On the band gaps of crystals that contain selenium

For 11 crystals that contain selenium, the band gaps were computed with VASP 6.6.1 using LAK. The values are collected in the table below. The crystal structures had been relaxed beforehand with rev-vdW-DF2. Only the mean atomic mass is independent of the calculations. It is obtained from the formula of each crystal.

```
crystal	band gap (eV)	mean atomic mass (u)
Ti2MoSe4S2 (P3m1)	0.000	63.52
HfWSe4 (Pmn2_1)	0.000	113.04
B2SeC (R3m)	1.050	28.15
GeSb2Te3Se (R3m)	0.260	111.13
GeSnSe2S2 (P3m1)	0.151	68.90
TiPtSe3S (C2/m)	0.234	85.32
TiWSe4 (P-6m2)	0.000	91.27
PtSeO (P3m1)	0.264	96.68
Ge4SnTe4Se (R3m)	0.643	99.86
W3MoTe3Se5 (P3m1)	0.549	118.76
WSn2Se6 (C2/m)	0.000	99.45
```

The crystals Ge4SnTe4Se and WSn2Se6 have nearly the same mean atomic mass (99.86 u and 99.45 u), yet they differ clearly in band gap, with 0.643 eV and 0.000 eV. No clear relation between mean atomic mass and band gap emerges from this table.